All the values in the table below come from calculations, not measurements: rev-vdW-DF2 in VASP 6.6.1 was used to work out the mean nearest-neighbour distance and band gap of 11 crystals that contain sulfur.

| crystal | mean nearest-neighbour distance (Å) | band gap (eV) |
|---|---|---|
| NbS3 (P-1) | 2.261 | 0.18 |
| TaNbS4 (P-6m2) | 2.477 | 0.00 |
| TaWMo2S8 (P3m1) | 2.428 | 0.00 |
| TiMo2S6 (P-31m) | 2.410 | 0.00 |
| ReSeS (P-3m1) | 2.445 | 0.00 |
| WS2 (R3m) | 2.415 | 0.99 |
| TaNbTe3S (P3m1) | 2.697 | 0.00 |
| Zr3HfS8 (R-3m) | 2.552 | 0.70 |
| SrGeS3 (R3m) | 2.700 | 0.19 |
| PtSnS4 (P-3m1) | 2.496 | 0.58 |
| Ge6Sn2Se7S (Cm) | 2.582 | 0.59 |

Splitting the table in two is useful here: the 3 crystals that contain tantalum average 0.00 eV in band gap, and the others average 0.40 eV. For these crystals, the band gap and the mean nearest-neighbour distance do not appear to be related in any clear way.